### Computed values of elastic constant C12, density and mean nearest-neighbour distance for crystals that contain tin

For 7 crystals that contain tin, the elastic constant C12, density and mean nearest-neighbour distance were computed at the PET-OMAD-S level with UPET 0.3.1. The results are collected in the table.

| crystal | structure | C12 (GPa) | density (g/cm³) | mean nearest-neighbour distance (Å) |
|---|---|---|---|---|
| Mg4Si3SnN8 | R3m | 95.38 | 3.7 | 1.827 |
| Pt6Si2Sn | P-62m | 264.33 | 16.1 | 2.475 |
| CdSnP2 | R3m | 51.82 | 4.8 | 2.498 |
| RhSn | NiAs type | 141.23 | 9.8 | 2.661 |
| CuAgSn | I4mm | 91.73 | 9.3 | 2.720 |
| CdPt2Sn | P-6m2 | 119.99 | 13.0 | 2.733 |
| Cs2GeSnCl6 | P4/mmm | 9.64 | 3.6 | 2.860 |

The highest elastic constant C12 in the table is found for Pt6Si2Sn (264.33 GPa), the lowest for Cs2GeSnCl6 (9.64 GPa). Crystals with a higher elastic constant C12 tend to have a higher density as well. This tendency is not followed by Mg4Si3SnN8 and CdSnP2. Although Mg4Si3SnN8 has the higher elastic constant C12 (95.38 GPa against 51.82 GPa), its density is lower (3.7 g/cm³ against 4.8 g/cm³).